The table lists gap between filled and empty levels and maximum atomic spin moment for 9 point defects in crystals that contain oxygen, calculated with LAK in VASP 6.6.1. Before these calculations, all structures were relaxed with PBEsol.

| crystal | crystal structure | defect | gap between filled and empty levels (eV) | max. spin moment of an atom (μB) |
|---|---|---|---|---|
| NiO | R-3m | Ni vacancy, cell of 27 atoms | 0.00 | 1.616 |
| Lu2NbVO8 | I-4 | Li interstitial, cell of 25 atoms | 0.00 | 0.541 |
| MgCo4O8 | R3m | Co vacancy (4-fold site), cell of 25 atoms | 0.00 | 2.997 |
| CaMg4O5 | R-3m | 6.67% P | 0.00 | 0.330 |
| ZrO2 | P4_2/nmc | 25% Ta | 0.03 | 0.713 |
| Na5ReO6 | C2/m | Na vacancy (site 2 of 3), cell of 35 atoms | 0.13 | 0.305 |
| CaNi2O4 | I4_1/a | Ni vacancy, cell of 27 atoms | 0.46 | 0.879 |
| WO3 | ReO3 type | H interstitial, cell of 33 atoms | 0.82 | 0.386 |
| AlGaO3 | R32 | N-doped, cell of 40 atoms | 1.95 | 0.574 |

In this table, gap between filled and empty levels and maximum atomic spin moment show no clear relation to each other.